### Crystals that contain zinc: minimum optical phonon frequency and Young's modulus

Calculated minimum optical phonon frequency and Young's modulus (method PET-OMAD-S, code UPET) are tabulated for 16 crystals that contain zinc. The mean atomic mass follows directly from the composition and is not a calculated quantity.

\begin{tabular}{lrrr}
\hline
crystal & min. optical phonon at Γ (cm⁻¹) & mean atomic mass (u) & Young's modulus (GPa) \\
\hline
TaZnSb2 (R3m) & 13.94 & 122.46 & 4.91 \\
Zn2Pb2Te3S (Pm) & 27.20 & 120.00 & 43.97 \\
HfZnCu2Se4 (I-4) & 55.33 & 85.86 & 44.53 \\
ZnAg2SnS4 (I-42m) & 50.54 & 66.01 & 53.38 \\
Zn3HgTeSe2S (Pm) & 15.29 & 89.29 & 57.44 \\
CdZnS2 (R3m) & 53.36 & 60.48 & 63.70 \\
Zn2CdSe2S (Cm) & 50.67 & 72.20 & 63.84 \\
ZnSn2S3 (P-3m1) & -39.39 & 66.50 & 64.51 \\
LiZn2 (P6/mmm) & -37.64 & 45.90 & 79.14 \\
ZnHgS2 (P4/mmm) & -65.16 & 82.52 & 87.13 \\
CaZn5 (P6/mmm) & 79.15 & 61.16 & 101.30 \\
ZnAlPS (R3m) & 85.70 & 38.85 & 101.58 \\
LiZnP (half-Heusler) & 236.81 & 34.43 & 128.33 \\
Zn2GaIn3O8 (R-3m) & 77.20 & 48.07 & 166.15 \\
Mg3ZnSn2O8 (R-3m) & 144.11 & 35.98 & 202.89 \\
Zn3In2Si3N8 (Pm) & 72.47 & 38.88 & 210.05 \\
\hline
\end{tabular}

- The Young's modulus ranges from 4.91 GPa for TaZnSb2 to 210.05 GPa for Zn3In2Si3N8.
- Mean atomic mass and Young's modulus mostly move in opposite directions in this set.
- The trend does not hold for ZnHgS2 compared with CdZnS2. With a mean atomic mass of 82.52 u against 60.48 u, ZnHgS2 still has the higher Young's modulus, 87.13 GPa against 63.70 GPa.
- Zn3In2Si3N8 and LiZnP also depart from the trend. The mean atomic mass of Zn3In2Si3N8 is higher, 38.88 u compared with 34.43 u, but its Young's modulus of 210.05 GPa is higher than the 128.33 GPa of LiZnP.
- The mean atomic mass of ZnAlPS (38.85 u) is close to that of Zn3In2Si3N8 (38.88 u). Their Young's moduli, 101.58 GPa and 210.05 GPa, are not.

The table reports imaginary phonon frequencies as negative values. Any such value means that the structure is not stable in this form. Synthesisability is outside the scope of these calculations, and some entries are hypothetical.